Using r2SCAN in GPAW, we calculated the minimum direct gap and mean nearest-neighbour distance of 16 crystals that contain tantalum, and the results are listed below.

| crystal | structure | minimum direct gap (eV) | mean nearest-neighbour distance (Å) |
|---|---|---|---|
| LiTaSe2 | P6_3/mmc | 1.544 | 2.6297 |
| TaN | I4_1md | 1.049 | 2.2153 |
| TaNbN2 | Pc | 0.924 | 2.2109 |
| TaNbN2 | Cm | 0.925 | 2.2091 |
| Ca2TaBiO6 | Fm-3m | 2.249 | 2.1997 |
| LaTaO4 | P-4m2 | 3.109 | 2.1580 |
| TaAgO3 | cubic perovskite | 2.628 | 2.1437 |
| ScTaPb2O6 | P4/mmm | 2.447 | 2.1413 |
| La2ScTaO7 | Cmmm | 3.246 | 2.1368 |
| TaBrO2 | P4/mmm | 2.498 | 2.1057 |
| YTaO4 | P-4m2 | 3.312 | 2.0941 |
| Ca2TaBiO6 | Amm2 | 3.833 | 2.0021 |
| LiTaO3 | R-3c | 3.835 | 1.9832 |
| TiTaGaO6 | P4_2nm | 2.291 | 1.9698 |
| Ta2O5 | Pmm2 | 3.156 | 1.9334 |
| TaAlO4 | I4_1md | 3.219 | 1.9082 |

Of all entries, LiTaO3 has the largest minimum direct gap at 3.835 eV, and TaNbN2 (Pc) has the smallest minimum direct gap at 0.924 eV. There is a general tendency for the mean nearest-neighbour distance to be smaller in crystals whose minimum direct gap is larger. Counterexample: La2ScTaO7, minimum direct gap 3.246 eV, mean nearest-neighbour distance 2.1368 Å, against TiTaGaO6, minimum direct gap 2.291 eV, mean nearest-neighbour distance 1.9698 Å. The minimum direct gap is larger for La2ScTaO7, the mean nearest-neighbour distance larger. These results do not show which of the crystals can be made, and some of them have only ever existed on paper.